# Calculated volume per atom, density and formation energy of crystals of two elements

Here we compare 7 crystals of two elements in terms of their volume per atom, density and formation energy. The values were computed with rMS-RPBEl, using VASP.

| crystal | structure | volume per atom (Å³) | density (g/cm³) | formation energy (eV/atom) |
|---|---|---|---|---|
| InCu2 | cubic Laves | 14.7 | 9.1 | -0.0353 |
| Al2Cu | I4/mcm | 14.7 | 4.4 | -0.2045 |
| PtSe2 | Pa-3 | 19.5 | 10.0 | -0.0701 |
| YAs | CsCl type | 23.0 | 5.9 | -1.1080 |
| RuSi2 | P4/mmm | 14.3 | 6.1 | -0.4241 |
| PdSe2 | Pa-3 | 20.0 | 7.3 | -0.1466 |
| Cu2Sn | cubic Laves | 15.3 | 8.9 | 0.0136 |

- As a rule, crystals with a higher formation energy also tend to have a higher density, though the tendency is not strict.
- Compare Cu2Sn with PtSe2. Although Cu2Sn has the higher formation energy (0.0136 eV/atom versus -0.0701 eV/atom), its density of 8.9 g/cm³ is lower than that of PtSe2, which is 10.0 g/cm³.
- For the 3 crystals that contain copper, the formation energy averages -0.0754 eV/atom. The other crystals in the table average -0.4372 eV/atom.